# The surface energy, mean nearest-neighbour distance, work function and density of states near the Fermi level of films with (111) faces

The table below lists the surface energy, mean nearest-neighbour distance, work function and density of states near the Fermi level of 12 films with (111) faces. All values were calculated with PBEsol in GPAW 26.7.0.

| crystal | crystal structure | film | surface energy (J/m²) | mean nearest-neighbour distance (Å) | work function (eV) | DOS within 0.2 eV of the Fermi level (states/eV per atom) |
|---|---|---|---|---|---|---|
| W(111) | Pm-3n | 8.4 Å | 3.894 | 2.5938 | 4.50 | 0.904 |
| TaCo3(111) | Cu3Au type | 10.4 Å | 3.103 | 2.4971 | 5.03 | 1.406 |
| NbCo3(111) | Cu3Au type | 6.2 Å | 3.025 | 2.4893 | 5.01 | 1.770 |
| Ta(111) | bcc | 8.5 Å | 2.978 | 2.6922 | 3.86 | 1.250 |
| Co3Mo(111) | Cu3Au type | 6.1 Å | 2.951 | 2.4686 | 5.18 | 1.345 |
| Nb(111) | bcc | 6.7 Å | 2.676 | 2.6538 | 3.69 | 1.033 |
| Ru(111) | fcc | 6.5 Å | 2.658 | 2.6033 | 5.19 | 0.953 |
| Rh(111) | fcc | 8.8 Å | 2.429 | 2.6526 | 5.29 | 1.609 |
| Ni(111) | fcc | 4.0 Å | 2.274 | 2.4094 | 5.20 | 1.884 |
| Pt(111) | fcc | 4.5 Å | 1.892 | 2.7710 | 5.73 | 2.251 |
| CoCu2(111) | fluorite | 12.5 Å | 1.204 | 2.3243 | 4.93 | 1.630 |
| Ga2Au(111) | antifluorite | 10.5 Å | 0.810 | 2.6359 | 4.33 | 0.440 |

There is no clear connection here between the surface energy and the work function.